# The minimum direct gaps of crystals that contain caesium

For 8 crystals that contain caesium, we calculated the minimum direct gaps with PBE+D3, using PySCF, and gathered the results in the table. The crystal structures were relaxed beforehand with PBEsol, a different method from the one used for these values. Mean atomic masses need no calculations of this kind, since the formula fixes them.

```
crystal	structure	mean atomic mass (u)	minimum direct gap (eV)
CsPbI3	cubic perovskite	144.2	1.201
CsSnI2Br	P4/mmm	117.1	0.149
CsPbBr3	Pnma	116.0	3.000
CsPbBr3	Amm2	116.0	1.849
CsPbBr3	I4/mcm	116.0	1.855
CsPbBr3	cubic perovskite	116.0	1.670
CsPbCl3	cubic perovskite	89.3	1.865
CsPbF3	cubic perovskite	79.4	2.681
```

Here minimum direct gap and mean atomic mass pull in opposite directions. Where the minimum direct gap is larger, the mean atomic mass is usually lower. The trend does not hold for CsPbBr3 (Pnma) and CsPbCl3. With 3.000 eV against 1.865 eV, CsPbBr3 (Pnma) is the one whose minimum direct gap is larger, but its mean atomic mass is higher (116.0 u against 89.3 u).

Of all the crystals here, CsPbBr3 (Pnma) has the largest minimum direct gap (3.000 eV) and CsSnI2Br the smallest (0.149 eV). The series CsPbF3 2.681 eV, CsPbCl3 1.865 eV, CsPbBr3 (cubic perovskite) 1.670 eV, CsPbI3 1.201 eV changes just one element, moving down a group, and the minimum direct gap decreases at every step. With 1.855 eV and 1.865 eV, CsPbBr3 (I4/mcm) and CsPbCl3 are almost twins in minimum direct gap. Their mean atomic mass is another matter: 116.0 u for CsPbBr3 (I4/mcm), 89.3 u for CsPbCl3.